# Volume per atom, band gap and lattice parameter b for crystals of space group P2/m that contain nitrogen

The volume per atom, band gap and lattice parameter b given below for 12 crystals of space group P2/m that contain nitrogen were obtained from LDA calculations performed with CP2K 2026.2.

| crystal | volume per atom (Å³) | band gap (eV) | b (Å) |
|---|---|---|---|
| YScAlN3 | 11.0 | 0.2 | 3.160 |
| Sc8AlInN10 | 10.8 | 0.3 | 3.134 |
| Sc2AlGa3N6 | 9.7 | 0.5 | 3.027 |
| Y2ScInN4 | 12.8 | 0.6 | 3.320 |
| Y2Sc2AlInN6 | 11.8 | 0.6 | 3.254 |
| Y2AlGaN4 | 11.3 | 1.0 | 3.210 |
| YScInN3 | 12.4 | 1.0 | 3.303 |
| Sc2AlInN4 | 10.6 | 1.3 | 3.135 |
| YScGaInN4 | 11.7 | 1.5 | 3.255 |
| Sc2GaInN4 | 10.9 | 1.5 | 3.169 |
| ScAl2InN4 | 9.9 | 1.8 | 3.035 |
| YScIn2N4 | 12.4 | 1.8 | 3.313 |

Y2ScInN4 shows the largest lattice parameter b of all entries, 3.320 Å. At the other end of the range lies Sc2AlGa3N6, with 3.027 Å. As a rule, though not in every case, the volume per atom is larger for crystals whose lattice parameter b is larger. The trend does not hold for Sc2AlInN4 and Sc8AlInN10. The lattice parameter b is larger for Sc2AlInN4 (3.135 Å) than for Sc8AlInN10 (3.134 Å), but the volume per atom of Sc2AlInN4, 10.6 Å³, is smaller than the 10.8 Å³ of Sc8AlInN10. The mean lattice parameter b is 3.259 Å for the 7 crystals that contain yttrium and 3.100 Å for those that do not.

As is typical of LDA, the calculated volumes are expected to be a little too small and the densities correspondingly a little too high.